This table holds calculated median optical transition energy and extinction coefficient at 589 nm for 8 crystals that contain magnesium. The method is r2SCAN (shifted to the evGW0@r2SCAN gap), and the program is VASP. Mean atomic masses are fixed by the formulas and need no calculation. Whether each of these crystals can be made is not shown by such calculations, and some are known only on paper.

| crystal | structure | median optical transition energy (eV) | extinction coefficient at 589 nm | mean atomic mass (u) |
|---|---|---|---|---|
| MgAs4 | P2_1/c | 4.363 | 0.5 | 64.80 |
| MgAs3P | Pc | 4.602 | 0.4 | 56.01 |
| Mg2InAgS4 | I-42m | 7.859 | 0.0 | 49.94 |
| MgAs2P2 | P2_1/c | 4.896 | 0.2 | 47.22 |
| Mg4GaInAg2S8 | Amm2 | 8.051 | 0.0 | 47.12 |
| Mg2GaAgS4 | I-42m | 8.220 | 0.0 | 44.31 |
| Mg2AsP7 | P1 | 5.358 | 0.1 | 34.04 |
| MgP4 | P2_1/c | 5.535 | 0.1 | 29.64 |

Averaged over the 4 crystals that contain arsenic, the extinction coefficient at 589 nm is 0.3. Over the remaining crystals it is 0.0. As median optical transition energy rises, extinction coefficient at 589 nm mostly falls.